Below are 9 crystals that contain potassium. For each, the table gives mean nearest-neighbour distance and band gap, calculated with optB88-vdW in SIESTA 5.4.2.

| crystal | structure | mean nearest-neighbour distance (Å) | band gap (eV) |
|---|---|---|---|
| KAs2 | cubic Laves | 3.1595 | 0.00 |
| KS | P-62m | 2.6955 | 1.25 |
| KF | rock salt | 2.6491 | 6.26 |
| K2PtF6 | P-3m1 | 2.1479 | 2.37 |
| K2MgI4 | I4/mmm | 3.0257 | 2.31 |
| KS | P6_3/mmc | 3.1297 | 0.00 |
| K2Te | antifluorite | 3.5178 | 2.12 |
| KBi2 | cubic Laves | 3.6051 | 0.00 |
| KSb2 | cubic Laves | 3.4884 | 0.00 |

As a rule, a larger band gap goes with a smaller mean nearest-neighbour distance. Some crystals may not follow it. Take K2Te and KS (P6_3/mmc). K2Te has the larger band gap, 2.12 eV against 0.00 eV. But its mean nearest-neighbour distance is larger, 3.5178 Å against 3.1297 Å.